**Computed outward shift of the neighbours and maximum shift of a host atom across lutetium vacancies**

For 7 lutetium vacancies, the outward shift of the neighbours and maximum shift of a host atom shown below come from calculations with PBEsol, run in the unnamed code.

```
crystal    crystal structure                                      defect  mean outward shift of neighbours (Å)  max. shift of a host atom (Å)
Lu2NbVO8                 I-4  Lu vacancy (site 1 of 2), cell of 23 atoms                                  0.13                            0.3
LuPd3             Cu3Au type                Lu vacancy, cell of 31 atoms                                 -0.05                            0.1
Lu2AlGaB8               Amm2                Lu vacancy, cell of 23 atoms                                 -0.01                            0.2
Lu2O3                   Ia-3  Lu vacancy (site 2 of 2), cell of 39 atoms                                  0.30                            0.3
LuAsO4              I4_1/amd                Lu vacancy, cell of 47 atoms                                  0.10                            0.2
LuTe2                 P4/nmm                Lu vacancy, cell of 23 atoms                                  0.01                            0.1
LuGaO3                  C2/m                Lu vacancy, cell of 29 atoms                                  0.25                            0.6
```

- The Lu vacancy in Lu2O3 tops the list for outward shift of the neighbours with 0.30 Å, while the Lu vacancy in LuPd3 comes last with -0.05 Å.
- By and large, the larger the maximum shift of a host atom, the larger the outward shift of the neighbours.
- The Lu vacancy in Lu2AlGaB8 and the Lu vacancy in LuTe2 go against this tendency. The Lu vacancy in Lu2AlGaB8 has the larger maximum shift of a host atom (0.2 Å against 0.1 Å), yet its outward shift of the neighbours is smaller than that of the Lu vacancy in LuTe2: -0.01 Å compared with 0.01 Å.
- The 4 crystals that contain oxygen have a mean outward shift of the neighbours of 0.20 Å, the others one of -0.02 Å.